For 11 crystals that contain aluminium, the table gives the elastic constant C13 and volume per atom. These are calculated values, obtained with PBEsol in VASP.

```json
[
  {"crystal": "AlRu2Mo3 (P4/mmm)", "C13 (GPa)": 190.40, "volume per atom (Å³)": 14.53},
  {"crystal": "Al3NiAgIr (P4mm)", "C13 (GPa)": 134.95, "volume per atom (Å³)": 13.70},
  {"crystal": "Zr3Al3NiCu2 (P-62m)", "C13 (GPa)": 107.19, "volume per atom (Å³)": 15.99},
  {"crystal": "Y2AlInN4 (P-4m2)", "C13 (GPa)": 104.37, "volume per atom (Å³)": 14.65},
  {"crystal": "YScAlN3 (P3m1)", "C13 (GPa)": 97.88, "volume per atom (Å³)": 11.25},
  {"crystal": "ScAl2GaN4 (R-3m)", "C13 (GPa)": 86.10, "volume per atom (Å³)": 9.31},
  {"crystal": "Al5Cu (I4/mcm)", "C13 (GPa)": 63.14, "volume per atom (Å³)": 16.15},
  {"crystal": "AlGa4As4P (I-4m2)", "C13 (GPa)": 52.51, "volume per atom (Å³)": 22.21},
  {"crystal": "Al2In3P5 (R3m)", "C13 (GPa)": 41.40, "volume per atom (Å³)": 23.34},
  {"crystal": "AlB4Sb4N (R3m)", "C13 (GPa)": 40.40, "volume per atom (Å³)": 16.69},
  {"crystal": "Al2HgS4 (I-4)", "C13 (GPa)": 34.04, "volume per atom (Å³)": 22.13}
]
```

The elastic constant C13 mostly runs against the volume per atom. Crystals whose volume per atom is larger generally show a lower elastic constant C13. The trend does not hold for AlRu2Mo3 compared with ScAl2GaN4. Although AlRu2Mo3 has the larger volume per atom, 14.53 Å³ against 9.31 Å³, its elastic constant C13 of 190.40 GPa is higher than the 86.10 GPa of ScAl2GaN4. Likewise, Zr3Al3NiCu2 has a larger volume per atom than YScAlN3 (15.99 Å³ and 11.25 Å³), while its elastic constant C13 of 107.19 GPa is higher than the 97.88 GPa found for YScAlN3.